The table contains 6 crystals of space group R-3m that contain oxygen together with their lattice parameter c and volume per atom, which were calculated with PBE+U in GPAW 26.7.0.

```
crystal  c (Å)  volume per atom (Å³)
AlCuO2   17.20                  10.4
NaCoO2   15.78                   9.7
LiCoO2   14.25                   8.3
AlAuO2   18.63                  11.6
AlAgO2   18.55                  11.4
CoAgO2   18.03                  10.8
```

AlAuO2 came out with the largest volume per atom, 11.6 Å³, and LiCoO2 with the smallest volume per atom, 8.3 Å³. Ranking the crystals by lattice parameter c and by volume per atom gave identical lists. The 3 crystals that contain aluminium had a mean volume per atom of 11.1 Å³, while the mean for the remaining crystals was 9.6 Å³. In the series AlCuO2 10.4 Å³, AlAgO2 11.4 Å³, AlAuO2 11.6 Å³, only one element changed, moving down a group of the periodic table, and the volume per atom increased at every step.